### Comparing densities of states near the Fermi level across crystals that contain tungsten

I calculated the densities of states near the Fermi level of 8 crystals that contain tungsten with RPBE. The program used was Elk. The results are collected in the table. These calculations start from structures that had already been relaxed with PBEsol. The calculations did not produce the mean atomic mass. It was worked out from the formula.

| crystal | mean atomic mass (u) | DOS within 0.2 eV of the Fermi level (states/eV per atom) |
|---|---|---|
| WSi2 (I4/mmm) | 80.00 | 0.082 |
| ZrW2N3 (P-3m1) | 83.49 | 0.426 |
| WMoGe4 (P4/mmm) | 95.05 | 0.248 |
| TiNiWMo (F-43m) | 96.59 | 1.253 |
| Ta2WCN2 (Amm2) | 97.63 | 0.054 |
| WN (C2/m) | 98.92 | 0.198 |
| WN (P6_3/mmc) | 98.92 | 0.306 |
| NbNiWMo (F-43m) | 107.85 | 1.210 |

Knowing the mean atomic mass of a crystal in this table does not help much to guess its density of states near the Fermi level. Among these crystals, the density of states near the Fermi level is highest for TiNiWMo, with 1.253 states/eV per atom. It is lowest for Ta2WCN2, with 0.054 states/eV per atom.